## Maximum gap near the Fermi level and maximum shift of a host atom across point defects in crystals that contain antimony

The maximum gap near the Fermi level and maximum shift of a host atom in this table come from r2SCAN calculations in VASP 6.6.1 and cover 8 point defects in crystals that contain antimony.

| crystal | crystal structure | defect | max. gap near the Fermi level (eV) | max. shift of a host atom (Å) |
|---|---|---|---|---|
| ZnSb2O4 | P4_2/mbc | Li interstitial, cell of 29 atoms | 2.77 | 0.684 |
| Mg6SbAs3 | Cm | Mg vacancy (site 6 of 6), cell of 29 atoms | 1.22 | 0.491 |
| Al2SbAs | R3m | Al vacancy (next to 3 As and 1 Sb), cell of 27 atoms | 1.24 | 0.382 |
| Al3SbAs2 | P3m1 | F interstitial, cell of 37 atoms | 1.05 | 0.348 |
| Na3Sb | P6_3/mmc | Na vacancy (11-fold site), cell of 23 atoms | 1.04 | 0.312 |
| Ga6SbAs5 | P31m | Cu interstitial, cell of 37 atoms | 0.40 | 0.152 |
| Al2GaSb2As | Imm2 | Ga-on-As antisite, cell of 30 atoms | 0.85 | 0.092 |
| MgSb2O6 | P4_2/mnm | O vacancy (site 2 of 2), cell of 35 atoms | 0.98 | 0.087 |

Sorting by maximum shift of a host atom puts the crystals roughly, but not exactly, in order of rising maximum gap near the Fermi level. One exception is the Cu interstitial in Ga6SbAs5: its maximum shift of a host atom is larger than that of the O vacancy in MgSb2O6 (0.152 Å against 0.087 Å), yet its maximum gap near the Fermi level is smaller (0.40 eV against 0.98 eV).